Young's modulus and elastic constant C12 of crystals that contain boron

The 7 crystals that contain boron in the table come with their Young's modulus and elastic constant C12. These are AM05 results from SIESTA. Note on the mass column: these values come from the formulas, not from the calculations.

| crystal | structure | Young's modulus (GPa) | C12 (GPa) | mean atomic mass (u) |
|---|---|---|---|---|
| BSb | wurtzite | 201.0 | 44.21 | 66 |
| BBiO4 | I-4 | 33.5 | 11.39 | 47 |
| GaBP2 | P-4m2 | 203.5 | 32.85 | 36 |
| TaB | rock salt | 437.0 | 88.18 | 96 |
| AlB3P4 | P-43m | 244.5 | 81.05 | 23 |
| GaBN2 | P-4m2 | 440.4 | 52.61 | 27 |
| BAsO4 | I-4 | 96.7 | -7.45 | 25 |

The elastic constant C12 ranges from -7.45 GPa for BAsO4 to 88.18 GPa for TaB. Where the elastic constant C12 is higher, the Young's modulus is usually higher too. An example against the trend: BSb has an elastic constant C12 of 44.21 GPa, GaBP2 one of 32.85 GPa. The Young's modulus of BSb is 201.0 GPa, which is lower than 203.5 GPa for GaBP2.